## Comparing crystals of space group I-42m that contain tellurium by lattice parameter a, band gap and density

The table below lists the lattice parameter a, band gap and density of 6 crystals of space group I-42m that contain tellurium, all calculated with PBE in Quantum ESPRESSO 7.5. Band gaps calculated with PBE are usually smaller than measured ones. PBE usually gives volumes slightly larger than measured ones, and so densities slightly too low.

```
crystal      a (Å)  band gap (eV)  density (g/cm³)
TiTl2CdTe4  8.7868           1.01            6.678
Tl2CdSnTe4  8.6874           0.40            6.927
Tl2CdGeTe4  8.6275           0.39            6.850
CdCu2SiTe4  6.2150           0.26            5.579
ZnCu2SiTe4  6.0474           0.15            5.527
Cu2HgSiTe4  6.2295           0.00            6.211
```

A quick scan shows that the band gap ranges from 0.00 eV for Cu2HgSiTe4 up to 1.01 eV for TiTl2CdTe4. Next, compare band gap and lattice parameter a. In this table, a larger band gap usually goes along with a larger lattice parameter a.

Looking closely, CdCu2SiTe4 and Cu2HgSiTe4 do not fit the pattern. The band gap is 0.26 eV for CdCu2SiTe4 and 0.00 eV for Cu2HgSiTe4, while the lattice parameter a is 6.2150 Å for CdCu2SiTe4 and 6.2295 Å for Cu2HgSiTe4, so the lattice parameter a of CdCu2SiTe4 is smaller. Splitting the table into two groups helps. Those that contain silicon, 3 crystals in all, average 0.14 eV in band gap, compared with 0.60 eV for the rest.